The table lists the calculated electron affinity, ionisation energy and band gap of 6 films that contain copper, obtained with HSEsol in VASP. Structural relaxation was carried out beforehand with r2SCAN.

```
crystal       crystal structure    film  electron affinity (eV)  ionisation energy (eV)  band gap (eV)
CuI(110)            zinc blende  19.0 Å                     3.0                   5.684            2.7
GaCuS2(110)               I-42d   7.5 Å                     3.6                   6.206            2.6
Cu2O(111)                 Pn-3m  12.1 Å                     3.9                   5.695            1.8
InCuSeS(010)                 Cc  11.9 Å                     4.3                   5.774            1.5
InCuSe2(110)              I-42d   6.1 Å                     4.4                   5.915            1.6
Cu2GeS3(010)                 Cc   5.6 Å                     5.2                   5.953            0.7
```

Of all entries, CuI(110) has the largest band gap and Cu2GeS3(010) the smallest band gap, with 2.7 eV and 0.7 eV. A larger electron affinity mostly goes with a smaller band gap. InCuSe2(110) runs against this tendency: its electron affinity is larger than that of InCuSeS(010) (4.4 eV vs. 4.3 eV), but its band gap is larger (1.6 eV vs. 1.5 eV).